# Maximum atomic spin moments across crystals that contain manganese

Here are 13 crystals that contain manganese. We calculated their maximum atomic spin moments with PBEsol, using Quantum ESPRESSO 7.5. One thing to know: the crystal structures came from an earlier relaxation with PBE. The mean atomic mass isn't a calculated result. It follows straight from the formula.

| crystal | structure | mean atomic mass (u) | max. spin moment of an atom (μB) |
|---|---|---|---|
| MnFeNiPd | Pmmm | 69.0 | 3.429 |
| VMnAlC | P3m1 | 36.2 | 1.487 |
| MnFe2CoNi8 | C2/m | 57.9 | 3.086 |
| MnFeNi3Pd3 | P-4m2 | 75.8 | 3.539 |
| MnAl4CoNi4 | P4mm | 45.7 | 3.122 |
| Mn5Si3 | P6_3/mcm | 44.9 | 2.656 |
| MnFeNi9Pt | P4mm | 69.5 | 3.261 |
| MnNi3Pt3Ru | P4mm | 114.7 | 3.508 |
| Ca2VMnO6 | P4/mmm | 28.2 | 2.440 |
| Ba2MnNiO6 | P4/mmm | 48.4 | 2.125 |
| Mn2NiPt | I4/mmm | 90.9 | 3.672 |
| ScMn2CuS4 | P4/mmm | 43.3 | 1.192 |
| MnHgTe2 | R3m | 127.7 | 4.298 |

- For the maximum atomic spin moment, the two ends are MnHgTe2 at 4.298 μB and ScMn2CuS4 at 1.192 μB.
- Put the maximum atomic spin moment next to the mean atomic mass. Mostly, when one goes up, so does the other.
- But look at Mn5Si3 and Ba2MnNiO6. Mn5Si3 has the larger maximum atomic spin moment, 2.656 μB against 2.125 μB. Yet its mean atomic mass is lower: 44.9 u against 48.4 u.
- Split the table. The 8 crystals that contain nickel have a mean maximum atomic spin moment of 3.218 μB. The others have 2.415 μB.